Table of minimum optical phonon frequency, Debye temperature, Poisson's ratio and shear modulus for crystals that contain platinum

Listed below are 10 crystals that contain platinum with their minimum optical phonon frequency, Debye temperature, Poisson's ratio and shear modulus, all calculated in UPET 0.3.1 with PET-OMat-S.

| crystal | structure | min. optical phonon at Γ (cm⁻¹) | elastic Debye temperature (K) | Poisson's ratio | shear modulus (GPa) |
|---|---|---|---|---|---|
| NaInPtPb | F-43m | 69.7 | 135 | 0.40 | 13.0 |
| Cu3AgPt | Cm | 101.9 | 240 | 0.39 | 34.7 |
| Cu2AgPt | Pmm2 | 84.2 | 260 | 0.36 | 44.2 |
| Ga2PtRu | P4/mmm | 65.4 | 301 | 0.35 | 60.1 |
| Pt4GeTe5 | R-3m | 41.4 | 202 | 0.34 | 32.0 |
| Fe3Co4Pt | P4/mmm | 73.8 | 379 | 0.34 | 69.9 |
| Cu3Pt2 | R-3m | 45.4 | 307 | 0.33 | 68.1 |
| PtIrSi2 | Pm | 55.1 | 360 | 0.31 | 87.7 |
| FeNi3Pt4 | P4mm | 85.5 | 322 | 0.28 | 83.7 |
| FeCoPt2 | Pmmm | 96.0 | 389 | -0.10 | 130.8 |

Sorting the table by Debye temperature leaves the minimum optical phonon frequency without a clear pattern. Of the crystals listed, Cu3AgPt has the highest minimum optical phonon frequency, at 101.9 cm⁻¹, and Pt4GeTe5 the lowest, at 41.4 cm⁻¹.